Computed effective hole mass, band gap and effective electron mass for crystals of four elements

The effective hole mass, band gap and effective electron mass shown here for 9 crystals of four elements come from PBE calculations run in CP2K 2026.2. Before these calculations, all structures had been relaxed with r2SCAN. Unlike the other columns, the mean atomic mass is simply worked out from each formula.

| crystal | structure | hole mass (mₑ) | band gap (eV) | mean atomic mass (u) | electron mass (mₑ) |
|---|---|---|---|---|---|
| Sr2ZrPbO6 | Fm-3m | 1.3 | 2.7 | 56.97 | 0.372 |
| ZrIn2SnO6 | R32 | 1.7 | 1.3 | 53.56 | 0.866 |
| Zr2SiGeO8 | Pmmm | 2.5 | 1.2 | 34.26 | 0.375 |
| Ca2TiSnO6 | P4/mmm | 1.2 | 1.8 | 34.27 | 0.653 |
| Hf2SiGeO8 | Imm2 | 1.7 | 2.5 | 48.81 | 0.422 |
| Hf2TaAlO8 | I-4 | 2.0 | 3.5 | 57.74 | 1.309 |
| HfTiSn2O6 | Fm-3m | 0.4 | 1.8 | 55.98 | 0.243 |
| Ba2TiSnO6 | Fm-3m | 1.1 | 2.8 | 53.72 | 0.459 |
| Ba2ZrHfO6 | Fm-3m | 1.2 | 3.3 | 64.04 | 0.467 |

Crystals with a larger band gap tend to have a higher mean atomic mass as well. Ca2TiSnO6 doesn't follow this tendency: its band gap is larger than that of ZrIn2SnO6 (1.8 eV against 1.3 eV), yet its mean atomic mass is lower (34.27 u against 53.56 u).